We calculated the ionisation energy, electron affinity and band gap of 7 films with (110) faces with HSE06@PBE in GPAW 26.7.0 and list the results below. The crystal structures had been relaxed beforehand with PBEsol.

```
crystal,crystal structure,film,ionisation energy (eV),electron affinity (eV),band gap (eV)
CdO(110),–,"9 Å, Cd at the surface",6.84,5.445,1.39
LiI(110),rock salt,10.5 Å,6.28,1.817,4.46
GaInP2(110),I-42d,4.0 Å,5.92,3.423,2.50
CdTe(110),zinc blende,9.1 Å,5.69,3.550,2.14
In2SbP(110),–,"8 Å, Sb at the surface",4.52,3.532,0.98
SrTe(110),rock salt,11.7 Å,4.49,2.314,2.17
C(110),diamond,"7.5 Å, H-capped",3.76,0.819,2.95
```

CdO(110) has the largest electron affinity in the table, at 5.445 eV, and C(110) the smallest, at 0.819 eV. The electron affinity broadly decreases as the band gap increases across the table. CdO(110) is an exception: its band gap is larger than that of In2SbP(110) (1.39 eV against 0.98 eV), yet its electron affinity is larger (5.445 eV against 3.532 eV).